Here are the density of states near the Fermi level and work function I calculated for 17 films with (110) faces, using r2SCAN as implemented in VASP 6.6.1. The crystal structures themselves had been relaxed beforehand with PBE.

| crystal | crystal structure | film | DOS within 0.2 eV of the Fermi level (states/eV per atom) | work function (eV) |
|---|---|---|---|---|
| Al4CuPt(110) | Cmme | 4.5 Å | 0.3 | 4.44 |
| MgCd(110) | Pmma | 8.2 Å | 0.3 | 3.89 |
| NiCu5(110) | C2/m | 9.8 Å | 0.4 | 4.49 |
| CoNiSi4(110) | I4_1/amd | 7.6 Å | 0.4 | 5.08 |
| InAu(110) | P4/mmm | 5.3 Å | 0.4 | 4.31 |
| PdBi2(110) | C2/m | 8.2 Å | 0.4 | 4.23 |
| LiPd2Sb(110) | Heusler | 4.5 Å | 0.5 | 3.93 |
| Al3NiRu(110) | I4mm | 4.4 Å | 0.5 | 4.66 |
| MnFeCoPt(110) | P4mm | 6.1 Å | 0.5 | 4.75 |
| LuInAu2(110) | Heusler | 4.9 Å | 0.5 | 4.13 |
| WSiGe(110) | I4mm | 9.3 Å | 0.5 | 4.38 |
| TiNbRu2(110) | – | 9 Å, Nb at the surface | 0.6 | 4.55 |
| TiRu(110) | CsCl type | 13.1 Å | 0.6 | 4.53 |
| TaNbTc2(110) | – | 9 Å, Ta at the surface | 0.7 | 4.62 |
| K(110) | bcc | 18.7 Å | 0.8 | 2.40 |
| AlRu(110) | CsCl type | 10.6 Å | 0.9 | 4.77 |
| Nb(110) | bcc | 4.7 Å | 1.3 | 4.48 |

I looked for a link between the density of states near the Fermi level and the work function, but within this table there is none that stands out. CoNiSi4(110) comes out with the largest work function in the table (5.08 eV), and K(110) with the smallest work function (2.40 eV).